## Record of band gap, ionisation energy and electron affinity for sheets that contain germanium

Runs in VASP 6.6.1 with rVV10 gave the band gap, ionisation energy and electron affinity of the 9 sheets that contain germanium listed in the table.

```
crystal             form  band gap (eV)  ionisation energy (eV)  electron affinity (eV)
GeSnF4          2 layers           3.79                    6.43                     2.6
Sc2Ge2Se5       2 layers           0.93                    5.97                     5.0
Cr2SiGeSe6  single layer           0.87                    5.75                     4.9
Ge2BrN          2 layers           1.04                    5.65                     4.6
Al2Ge2Se5   single layer           0.21                    5.47                     5.3
InGeTe3     single layer           0.69                    5.36                     4.7
GeS             2 layers           1.56                    5.13                     3.6
HfTiGe2Te8  single layer           0.46                    4.80                     4.3
GeSe        single layer           1.22                    4.78                     3.6
```

Crystals with a larger band gap mostly had a smaller electron affinity. Against this tendency, the electron affinity of Sc2Ge2Se5 (5.0 eV) was larger than that of HfTiGe2Te8 (4.3 eV), even though Sc2Ge2Se5 had the larger band gap (0.93 eV against 0.46 eV). At the top of the range for band gap stood GeSnF4 with 3.79 eV, and at the bottom stood Al2Ge2Se5 with 0.21 eV.